**Computed values for crystals of space group Fm-3m: net spin moments per atom**

The table below lists the calculated net spin moments per atom of 12 crystals of space group Fm-3m, obtained with r2SCAN in GPAW. Before these calculations, all structures were relaxed with PBEsol. Note on the columns: the mean atomic mass is derived from the formula, not from the calculations.

| crystal | mean atomic mass (u) | net moment per atom (μB) |
|---|---|---|
| Rb2LiMoF6 | 38.8 | 0.300 |
| Rb2KVF6 | 37.5 | 0.200 |
| Mn6GaInC2 | 53.8 | 1.571 |
| Cs2MnH6 | 36.3 | 0.333 |
| Co7Ni | 58.9 | 1.680 |
| GaFe3 | 59.3 | 1.809 |
| KNa2VF6 | 25.0 | 0.200 |
| KCr2TlF6 | 46.1 | 0.800 |
| Sr2FeCuO6 | 39.1 | 0.325 |
| Cs2LiMoF6 | 48.3 | 0.300 |
| Cs2MnF6 | 48.3 | 0.333 |
| Fe3Si | 48.9 | 1.530 |

The mean atomic mass of Cs2MnF6, 48.3 u, is close to that of Fe3Si, 48.9 u. Their net spin moment per atom values, however, are clearly apart (0.333 μB for Cs2MnF6 and 1.530 μB for Fe3Si). There is a general trend for the net spin moment per atom to be larger where the mean atomic mass is higher. Not every crystal follows this pattern. Compare Cs2LiMoF6 and Cs2MnH6, whose mean atomic mass values are 48.3 u and 36.3 u, respectively. Although the mean atomic mass of Cs2LiMoF6 is higher, its net spin moment per atom (0.300 μB) is smaller than that of Cs2MnH6 (0.333 μB). The mean net spin moment per atom is 0.356 μB among the 6 crystals that contain fluorine and 1.208 μB among the rest.